For 17 point defects in crystals that contain zinc I computed the distance to the site's neighbours, change in volume per atom and maximum gap near the Fermi level with LDA in SIESTA 5.4.2, and the results are collected in the table below.

| crystal | crystal structure | defect | mean distance to neighbours (Å) | change in volume (%) | max. gap near the Fermi level (eV) |
|---|---|---|---|---|---|
| ZnSiN2 | R3m | 14.3% B | 1.44 | −3.2 | 1.51 |
| ZnS | P6_3mc | 12.5% F | 2.17 | −2.8 | 0.52 |
| Mg3ZnCd2Se6 | Cm | 5.56% P | 2.47 | −0.4 | 1.38 |
| ZnO | wurtzite | 25% N | 1.94 | −0.3 | 0.42 |
| ZnCd3Se4 | P-43m | Li-doped, cell of 32 atoms | 2.46 | −0.2 | 0.91 |
| ZnIn4CdO8 | F-43m | 6.25% N | 2.15 | 0.4 | 0.44 |
| Mg5ZnO6 | P2/m | 8.33% N | 2.10 | 0.8 | 3.07 |
| MgZnO2 | P3m1 | 11.1% Ga | 1.89 | 0.8 | 1.23 |
| Na2MgZnAs2 | P-4m2 | Ag-doped, −2% biaxial strain in the (001) plane, cell of 24 atoms | 2.80 | 1.0 | 0.49 |
| MgZnSe2 | P3m1 | 5.56% Sb | 2.68 | 1.4 | 0.79 |
| MgZn2CdS4 | Amm2 | In-doped, cell of 32 atoms | 2.61 | 1.8 | 1.60 |
| Zn3HgSe2S2 | Amm2 | 12.5% Sb | 2.58 | 2.1 | 0.58 |
| ZnCdTe2 | P-4m2 | 12.5% Bi | 3.02 | 2.6 | 0.96 |
| Zn3CdSe2S2 | P3m1 | 8.33% In | 2.60 | 3.0 | 0.63 |
| CdZnS2 | P3m1 | 5.56% I | 2.83 | 3.7 | 1.47 |
| Mg2ZnCdO4 | P3m1 | 6.25% Cl | 2.36 | 4.4 | 0.74 |
| Zn3Cd2Te5 | I-4m2 | 20% I | 2.93 | 5.7 | 0.49 |

On the whole, a larger distance to the site's neighbours goes along with a larger change in volume per atom in this set. One pair that goes against the trend is Ag-doped Na2MgZnAs2 and Mg2ZnCdO4 with 6.25% Cl. The distance to the site's neighbours is 2.80 Å for Ag-doped Na2MgZnAs2 and 2.36 Å for Mg2ZnCdO4 with 6.25% Cl, while the change in volume per atom is 1.0 % and 4.4 %, so the change in volume per atom of Ag-doped Na2MgZnAs2 is smaller despite its larger distance to the site's neighbours. A further case that does not fit is Mg3ZnCd2Se6 with 5.56% P compared with Mg5ZnO6 with 8.33% N: even with the larger distance to the site's neighbours of the two, 2.47 Å against 2.10 Å, Mg3ZnCd2Se6 with 5.56% P shows a smaller change in volume per atom of −0.4 %, while Mg5ZnO6 with 8.33% N sits at 0.8 %. The change in volume per atom spans from −3.2 % for ZnSiN2 with 14.3% B up to 5.7 % for Zn3Cd2Te5 with 20% I. Splitting the table, the 9 crystals that contain cadmium come to a mean change in volume per atom of 2.3 %, and the others to 0.0 %.